The table below lists the density, formation energy and lattice parameter b of 18 crystals of space group F222 that contain silicon, calculated with PBEsol in VASP.

```json
[
  {"crystal": "VMoSi4", "density (g/cm³)": 5.55, "formation energy (eV/atom)": -0.5370, "b (Å)": 8.049},
  {"crystal": "TiWSi2Ge2", "density (g/cm³)": 8.34, "formation energy (eV/atom)": -0.3452, "b (Å)": 8.407},
  {"crystal": "TiNbSi2Ge2", "density (g/cm³)": 6.37, "formation energy (eV/atom)": -0.5555, "b (Å)": 8.428},
  {"crystal": "ZrTiSi2Ge2", "density (g/cm³)": 5.94, "formation energy (eV/atom)": -0.5783, "b (Å)": 8.576},
  {"crystal": "TiVSi4", "density (g/cm³)": 4.46, "formation energy (eV/atom)": -0.6172, "b (Å)": 8.040},
  {"crystal": "TiMoSi2Ge2", "density (g/cm³)": 6.65, "formation energy (eV/atom)": -0.4577, "b (Å)": 8.399},
  {"crystal": "TiMoSi4", "density (g/cm³)": 5.25, "formation energy (eV/atom)": -0.6141, "b (Å)": 8.183},
  {"crystal": "HfWSi4", "density (g/cm³)": 9.06, "formation energy (eV/atom)": -0.4627, "b (Å)": 8.422},
  {"crystal": "HfTiSi2Ge2", "density (g/cm³)": 7.58, "formation energy (eV/atom)": -0.5470, "b (Å)": 8.514},
  {"crystal": "Hf3Co4Ni2Si6", "density (g/cm³)": 8.97, "formation energy (eV/atom)": -0.8237, "b (Å)": 9.589},
  {"crystal": "HfMoSi4", "density (g/cm³)": 7.38, "formation energy (eV/atom)": -0.5408, "b (Å)": 8.403},
  {"crystal": "ZrTiSi4", "density (g/cm³)": 4.61, "formation energy (eV/atom)": -0.6328, "b (Å)": 8.413},
  {"crystal": "WSiGe", "density (g/cm³)": 11.12, "formation energy (eV/atom)": -0.0757, "b (Å)": 8.077},
  {"crystal": "ZrMoSi4", "density (g/cm³)": 5.64, "formation energy (eV/atom)": -0.5584, "b (Å)": 8.441},
  {"crystal": "ZrWSi4", "density (g/cm³)": 7.30, "formation energy (eV/atom)": -0.4824, "b (Å)": 8.464},
  {"crystal": "CuAuHg2Si2", "density (g/cm³)": 11.27, "formation energy (eV/atom)": 0.2280, "b (Å)": 8.334},
  {"crystal": "HfTaSi4", "density (g/cm³)": 8.73, "formation energy (eV/atom)": -0.5908, "b (Å)": 8.395},
  {"crystal": "Sr10Si3Ge3", "density (g/cm³)": 3.90, "formation energy (eV/atom)": -0.5050, "b (Å)": 11.328}
]
```

Within this table, the formation energy and the lattice parameter b show no clear relation to each other. Replacing one element by the next member of its group, as in TiMoSi4 8.183 Å, ZrMoSi4 8.441 Å, HfMoSi4 8.403 Å, does not move the lattice parameter b steadily in one direction.